Longitudinal speed of sound, Grüneisen parameter and heat capacity at 300 K for a set of crystals of space group P-43m that contain nitrogen

For 16 crystals of space group P-43m that contain nitrogen, we calculated the longitudinal speed of sound, Grüneisen parameter and heat capacity at 300 K with PBEsol as implemented in VASP 6.6.1.

| crystal | longitudinal speed of sound (km/s) | Grüneisen parameter at 300 K | isobaric heat capacity at 300 K (J/(K·mol of atoms)) |
|---|---|---|---|
| GaB3N4 | 11.7 | 0.98 | 11.7 |
| Al4PN3 | 9.4 | 0.85 | 17.6 |
| B4As3N | 8.5 | 0.96 | 16.2 |
| Ga3BN4 | 8.3 | 0.95 | 16.1 |
| Al4P3N | 8.3 | 0.57 | 19.8 |
| Ga4PN3 | 6.8 | 0.93 | 19.5 |
| Al4As3N | 6.3 | 0.59 | 21.2 |
| Li4Zn4PN3 | 6.3 | 1.87 | 20.8 |
| Ga4AsN3 | 6.3 | 1.00 | 20.3 |
| Ga4P3N | 6.2 | 0.76 | 21.4 |
| Ga4SbN3 | 5.3 | 1.02 | 21.6 |
| Ga4As3N | 5.1 | 0.84 | 22.7 |
| In4P3N | 4.8 | 0.61 | 22.2 |
| In4AsN3 | 4.8 | 0.82 | 21.4 |
| In4SbN3 | 4.3 | 0.79 | 22.2 |
| In4As3N | 4.1 | 0.61 | 23.3 |

Across the table, the longitudinal speed of sound spans from 4.1 km/s for In4As3N up to 11.7 km/s for GaB3N4. Crystals with a higher heat capacity at 300 K tend to have a lower longitudinal speed of sound. The tendency does not hold for Al4PN3 and Ga3BN4. Although Al4PN3 has a higher heat capacity at 300 K, 17.6 J/(K·mol of atoms) compared with 16.1 J/(K·mol of atoms), its longitudinal speed of sound of 9.4 km/s is higher than the 8.3 km/s of Ga3BN4. For the 3 crystals that contain boron, the mean longitudinal speed of sound is 9.5 km/s. The remaining crystals average 6.0 km/s. The series B4As3N 8.5 km/s, Al4As3N 6.3 km/s, Ga4As3N 5.1 km/s, In4As3N 4.1 km/s replaces one element by the next one down its group. The longitudinal speed of sound falls with each replacement.